The following table covers 13 crystals that contain selenium. The formation energy and minimum direct gap given there were calculated in VASP with PBE.

| crystal | structure | formation energy (eV/atom) | minimum direct gap (eV) |
|---|---|---|---|
| Bi2Sb2Te5Se | Cm | -0.20 | 0.4 |
| NaCuH2Se2 | Pccm | -0.26 | 1.1 |
| Pb5Te3Se2 | R3m | -0.32 | 0.9 |
| RbAgSe | half-Heusler | -0.37 | 0.4 |
| AlCo4CuSe8 | F-43m | -0.38 | 0.4 |
| TaVSe5 | Pmn2_1 | -0.41 | 0.5 |
| Pb5Te3SeS | I4mm | -0.44 | 0.5 |
| MgBeSe4 | P2_1/c | -0.53 | 1.3 |
| TlBiSeO | C2/m | -0.63 | 0.5 |
| Mg4TeSeS2 | R3m | -1.20 | 1.3 |
| MgSe | P6_3mc | -1.26 | 2.5 |
| Mg6Se5S | P3m1 | -1.28 | 2.6 |
| Sr4Te3Se | Pm-3m | -1.80 | 1.9 |

The 4 crystals that contain magnesium have a mean minimum direct gap of 1.9 eV, the others one of 0.7 eV. There is a general tendency for the formation energy to be lower where the minimum direct gap is larger. An exception can be seen in NaCuH2Se2, whose minimum direct gap (1.1 eV) is larger than that of AlCo4CuSe8 (0.4 eV), while its formation energy (-0.26 eV/atom) is higher than that of AlCo4CuSe8 (-0.38 eV/atom). A further exception concerns Pb5Te3Se2 and TaVSe5: Pb5Te3Se2 has the larger minimum direct gap of the two (0.9 eV against 0.5 eV), yet its formation energy is higher than that of TaVSe5 (-0.32 eV/atom against -0.41 eV/atom).